This table lists the net spin moment per atom, density of states near the Fermi level and work function of 11 films that contain iron. All values were calculated with RPBE in GPAW 26.7.0. The structures used here were not relaxed with the same method. They had been relaxed with PBEsol first.

```json
[
  {"crystal": "FeCoPt(100)", "crystal structure": "Imm2", "film": "3.9 Å", "net moment per atom (μB)": 1.78, "DOS within 0.2 eV of the Fermi level (states/eV per atom)": 1.2, "work function (eV)": 4.432},
  {"crystal": "Fe3Sn(110)", "crystal structure": "Fm-3m", "film": "8.4 Å", "net moment per atom (μB)": 1.77, "DOS within 0.2 eV of the Fermi level (states/eV per atom)": 0.8, "work function (eV)": 4.159},
  {"crystal": "FePd(110)", "crystal structure": "P4/mmm", "film": "9.4 Å", "net moment per atom (μB)": 1.70, "DOS within 0.2 eV of the Fermi level (states/eV per atom)": 0.9, "work function (eV)": 4.395},
  {"crystal": "FeCu(110)", "crystal structure": "P4/mmm", "film": "3.5 Å", "net moment per atom (μB)": 1.44, "DOS within 0.2 eV of the Fermi level (states/eV per atom)": 1.1, "work function (eV)": 4.348},
  {"crystal": "CrFeTe2(11-20)", "crystal structure": "P-3m1", "film": "6.0 Å", "net moment per atom (μB)": 1.26, "DOS within 0.2 eV of the Fermi level (states/eV per atom)": 0.9, "work function (eV)": 4.219},
  {"crystal": "AlFeCo2(110)", "crystal structure": "–", "film": "8 Å, Fe at the surface", "net moment per atom (μB)": 1.16, "DOS within 0.2 eV of the Fermi level (states/eV per atom)": 0.8, "work function (eV)": 4.801},
  {"crystal": "FeB(001)", "crystal structure": "–", "film": "7 Å, B at the surface", "net moment per atom (μB)": 0.69, "DOS within 0.2 eV of the Fermi level (states/eV per atom)": 0.8, "work function (eV)": 4.844},
  {"crystal": "KFe2As2(101)", "crystal structure": "I4/mmm", "film": "7.1 Å", "net moment per atom (μB)": 0.62, "DOS within 0.2 eV of the Fermi level (states/eV per atom)": 0.7, "work function (eV)": 3.855},
  {"crystal": "MnFeCo2B4(010)", "crystal structure": "–", "film": "8 Å, Mn at the surface", "net moment per atom (μB)": 0.51, "DOS within 0.2 eV of the Fermi level (states/eV per atom)": 0.7, "work function (eV)": 4.397},
  {"crystal": "FeCoB2(010)", "crystal structure": "–", "film": "8 Å, Fe at the surface", "net moment per atom (μB)": 0.42, "DOS within 0.2 eV of the Fermi level (states/eV per atom)": 0.8, "work function (eV)": 4.289},
  {"crystal": "ScTaFeRu(110)", "crystal structure": "P4mm", "film": "8.7 Å", "net moment per atom (μB)": 0.13, "DOS within 0.2 eV of the Fermi level (states/eV per atom)": 0.8, "work function (eV)": 4.164}
]
```

A rough rule holds in this set. A larger net spin moment per atom tends to come with a higher density of states near the Fermi level. Treat it as a tendency only. The trend does not hold for every pair. Compare Fe3Sn(110) with CrFeTe2(11-20). The net spin moment per atom of Fe3Sn(110) is 1.77 μB, that of CrFeTe2(11-20) is 1.26 μB. But the density of states near the Fermi level of Fe3Sn(110) is lower, at 0.8 states/eV per atom against 0.9 states/eV per atom. Split the table in two. The 3 crystals that contain boron have a mean net spin moment per atom of 0.54 μB. The others have a mean of 1.23 μB.